### Computed Fermi velocity and lattice parameter a of crystals of the WC type

Below are 9 crystals of the WC type with their Fermi velocity and lattice parameter a. The values were calculated with WC, using SIESTA.

\begin{tabular}{lrr}
\hline
crystal & mean Fermi velocity (×10⁵ m/s) & a (Å) \\
\hline
NiMo & 4.39 & 2.67 \\
LiPt & 8.74 & 2.73 \\
VC & 2.77 & 2.82 \\
WN & 7.25 & 2.86 \\
SiC & 10.96 & 2.87 \\
TaAl & 5.95 & 2.91 \\
BP & 14.22 & 3.01 \\
HfN & 3.48 & 3.07 \\
ZrN & 3.20 & 3.11 \\
\hline
\end{tabular}

The lattice parameter a does not follow the Fermi velocity in any clear way in this set. ZrN has the largest lattice parameter a in the table (3.11 Å). The smallest lattice parameter a belongs to NiMo (2.67 Å).